For this part of the report, 9 crystals that contain magnesium were calculated with LAK in VASP, and their effective electron mass, minimum direct gap and effective hole mass are given in the table. All crystals had first been relaxed with r2SCAN, and these structures were then used for the calculations.

```
crystal,electron mass (mₑ),minimum direct gap (eV),hole mass (mₑ)
MgSc2PbO6 (Imm2),0.47,0.99,1.3
Mg3Zn3SeS5 (P3m1),0.26,2.81,0.5
La2MgSiO6 (P4/mmm),0.57,3.86,1.3
MgTaNbO6 (P-42_1m),2.04,2.98,2.0
Mg7SeS6 (Imm2),0.29,4.03,0.9
MgZn3S4 (Pm),0.24,3.43,0.6
Mg5Te4S (R3m),0.30,2.67,0.6
MgSc2SnO6 (Imm2),0.44,2.32,1.3
Mg3Zn5Te8 (Pm),0.17,2.28,0.4
```

I looked for a link between effective hole mass and minimum direct gap but found none that was clear in these data. At the top end, the minimum direct gap of Mg7SeS6 was 4.03 eV. At the bottom end was MgSc2PbO6, with a minimum direct gap of 0.99 eV.